Each of the 15 crystals of three elements in this table has its Young's modulus and formation energy from a PBE calculation run in the unnamed code.

```
crystal   structure  Young's modulus (GPa)  formation energy (eV/atom)
Si5GeSn2         Cm                    108                        0.13
Al4CoAg        R-3m                     89                       -0.18
ZnSiAs2       I-42d                    105                       -0.20
BaCaSi4       P-3m1                     86                       -0.36
Al6As5P          Cm                    103                       -0.51
Al5AsP4         R3m                    115                       -0.60
Cs4PBr         R-3m                      9                       -0.73
ScInN2         P3m1                    129                       -0.75
Na3CuI4       P-43m                      9                       -1.03
ScIn3O6          R3                    167                       -2.01
AlInO3          R3m                    222                       -2.22
HfPbO3       P4/mbm                    214                       -2.49
Zr2NbO6        Immm                    258                       -2.97
ScTaO4         C2/c                    152                       -3.12
YTaO4          C2/c                    175                       -3.26
```

As a rule, though not without exceptions, the formation energy is lower where the Young's modulus is higher. One pair that goes against it is Si5GeSn2 and Cs4PBr. Although Si5GeSn2 has the higher Young's modulus, 108 GPa compared with 9 GPa, its formation energy of 0.13 eV/atom is higher than the -0.73 eV/atom of Cs4PBr. ZnSiAs2 and Na3CuI4 likewise do not follow the rule. The Young's modulus of ZnSiAs2 is 105 GPa and thus higher than that of Na3CuI4 at 9 GPa, whereas the formation energy of ZnSiAs2, -0.20 eV/atom, is higher than that of Na3CuI4, -1.03 eV/atom. Among the 6 crystals that contain oxygen, the mean Young's modulus is 198 GPa, compared with 84 GPa among the others.